# Point defects in crystals that contain aluminium: change in volume per atom and distance to the site's neighbours

Below you find the change in volume per atom and distance to the site's neighbours of 8 point defects in crystals that contain aluminium. None of these values were measured. They were calculated with CHGNet 0.3.0 in the chgnet package.

| crystal | crystal structure | defect | change in volume (%) | mean distance to neighbours (Å) |
|---|---|---|---|---|
| AlGa2PN2 | P3m1 | 6.25% Ge | 0.38 | 1.941 |
| GaAlN2 | P3m1 | 5.56% O, +0.5% biaxial strain in the (0001) plane | 0.21 | 2.009 |
| AlP | wurtzite | 5.56% S | -1.20 | 2.440 |
| AlAs | zinc blende | Nb-doped, cell of 54 atoms | 0.24 | 2.481 |
| Al2GaAs3 | Imm2 | Cd-doped, cell of 30 atoms | 1.59 | 2.662 |
| Al3As2P | P3m1 | 16.7% Sn | 4.36 | 2.687 |
| AlGaCu2S4 | I-42m | Br-doped, cell of 32 atoms | 2.47 | 2.840 |
| ZrZn2Al | P4/mmm | 12.5% Cd | 0.98 | 2.948 |

A pattern appears when we sort by distance to the site's neighbours. As the distance to the site's neighbours becomes larger, the change in volume per atom mostly becomes larger. Some crystals may break the pattern. The trend has exceptions, and AlP with 5.56% S and AlGa2PN2 with 6.25% Ge are one example. AlP with 5.56% S has a larger distance to the site's neighbours than AlGa2PN2 with 6.25% Ge (2.440 Å versus 1.941 Å). Still, the change in volume per atom of AlP with 5.56% S is smaller (-1.20 % versus 0.38 %). Now split the table into two groups. 3 crystals contain arsenic. Their mean change in volume per atom is 2.06 %. The remaining crystals have a mean change in volume per atom of 0.57 %. Let us start with the change in volume per atom. Al3As2P with 16.7% Sn has the largest change in volume per atom in the table, at 4.36 %. AlP with 5.56% S has the smallest, at -1.20 %.